**Crystals of space group P-4m2 that contain antimony: density, volume per atom and formation energy**

The table lists the density, volume per atom and formation energy of 10 crystals of space group P-4m2 that contain antimony, calculated with PET-MAD-S 1.6 in UPET 0.3.1.

| crystal | density (g/cm³) | volume per atom (Å³) | formation energy (eV/atom) |
|---|---|---|---|
| BSbN2 | 6.457 | 10.32 | 0.38 |
| Ag2Au2PdSb | 10.979 | 21.12 | 0.15 |
| Zr2PdSb3 | 7.997 | 22.64 | -0.66 |
| AlBSb2 | 4.965 | 23.52 | 0.21 |
| Ga2SbP | 4.987 | 24.32 | -0.30 |
| Al2SbP | 3.471 | 24.72 | -0.42 |
| InBSb2 | 5.997 | 25.55 | 0.29 |
| Ga4Sb3As | 5.463 | 27.32 | -0.27 |
| In2SbP | 5.281 | 30.06 | -0.25 |
| In3AuSb2Te2 | 6.329 | 34.11 | -0.26 |

The formation energy gives no useful indication of the volume per atom here.